Listed below are the defect formation energy and outward shift of the neighbours of 8 point defects in crystals that contain nitrogen, each of them calculated at the MACE-MPA-0 level with MACE.

| crystal | crystal structure | defect | defect formation energy (eV) | mean outward shift of neighbours (Å) |
|---|---|---|---|---|
| Ge2SnN4 | Pm | Ge-on-Sn antisite (site 2 of 2), cell of 28 atoms | −1.228 | −0.163 |
| Ga3InN4 | Amm2 | N vacancy (next to 3 Ga and 1 In), −0.5% biaxial strain in the (010) plane, cell of 31 atoms | 2.218 | −0.066 |
| Ta2NbN3 | P-6 | N vacancy, cell of 35 atoms | 2.168 | −0.053 |
| TaNb3N4 | C2 | Ta-on-Nb antisite (site 2 of 2), cell of 32 atoms | −0.037 | −0.021 |
| TaNb2N3 | P-6m2 | Nb-on-Ta antisite, cell of 24 atoms | 0.045 | 0.018 |
| La3InN | Pm-3m | In vacancy, cell of 39 atoms | 2.533 | 0.063 |
| Sc3InN4 | I4/mmm | Sc vacancy (site 2 of 2), cell of 31 atoms | 7.928 | 0.115 |
| Sc5AlInN7 | Cm | Sc vacancy (site 4 of 5), cell of 27 atoms | 7.351 | 0.128 |

There is a general tendency for the defect formation energy to increase along with the outward shift of the neighbours: a larger outward shift of the neighbours usually goes together with a higher defect formation energy. An exception can be seen in the Ta-on-Nb antisite in TaNb3N4 compared with the N vacancy in Ga3InN4, since the Ta-on-Nb antisite in TaNb3N4 has a larger outward shift of the neighbours (−0.021 Å as opposed to −0.066 Å) but a lower defect formation energy (−0.037 eV as opposed to 2.218 eV). The highest defect formation energy in the table is found for the Sc vacancy in Sc3InN4, namely 7.928 eV, and the lowest for the Ge-on-Sn antisite in Ge2SnN4, namely −1.228 eV. Averaging the defect formation energy separately gives 5.008 eV for the 4 crystals that contain indium and 0.237 eV for the rest of the table. All defects are treated as neutral, with their energies given for the exchange of atoms with the pure elements.